### Crystals of space group P-4m2 that contain oxygen: lattice parameter a and density

The table below lists lattice parameter a and density for 7 crystals of space group P-4m2 that contain oxygen. These are calculated values, obtained with PET-MAD-S 1.6+D3(BJ) using UPET. The mean atomic mass in the table is not a calculated result. It follows directly from the formula.

```
crystal,a (Å),mean atomic mass (u),density (g/cm³)
ZrTi3O8,3.840,30,4.19
MgZnO2,3.231,30,4.32
ScTaO4,3.477,48,7.70
ZrHfO4,3.580,56,8.32
YTaO4,3.555,56,8.22
Hf3TiO8,3.523,59,9.17
Hf3SnO8,3.566,65,9.73
```

ZrTi3O8 has the largest lattice parameter a, at 3.840 Å, while MgZnO2 has the smallest, at 3.231 Å. The lattice parameter a does not say much about the mean atomic mass here. The two do not follow any clear pattern.